Results for crystals of space group P-3m1 that contain tellurium: density and lattice parameter a

Calculations with LDA in GPAW yield the density and lattice parameter a for 12 crystals of space group P-3m1 that contain tellurium. These values make up the table.

| crystal | density (g/cm³) | a (Å) |
|---|---|---|
| Ga4TeSe3 | 5.4 | 3.800 |
| GeSn2Te3 | 6.8 | 4.299 |
| ZrSnTe4 | 6.9 | 3.950 |
| MoTeS | 7.0 | 3.288 |
| MoTeSe | 7.8 | 3.353 |
| CdPb2Te3 | 8.4 | 4.398 |
| ZnPb2Te3 | 8.4 | 4.283 |
| Bi2SbTe3 | 8.4 | 4.699 |
| AlAuTe2 | 8.6 | 3.974 |
| HgPb2Te3 | 9.2 | 4.412 |
| GaAuTe2 | 9.2 | 3.980 |
| WTeS | 9.3 | 3.291 |

Of all crystals in the table, Bi2SbTe3 has the largest lattice parameter a, at 4.699 Å. The smallest lattice parameter a belongs to MoTeS, at 3.288 Å. Within this set, knowing the lattice parameter a of a crystal says little about its density. Consider ZnPb2Te3 4.283 Å, CdPb2Te3 4.398 Å, HgPb2Te3 4.412 Å. These crystals differ in a single element from one group, and their lattice parameter a grows with every step down the group. Measured volumes are usually slightly larger than those from LDA. Measured densities are correspondingly slightly lower.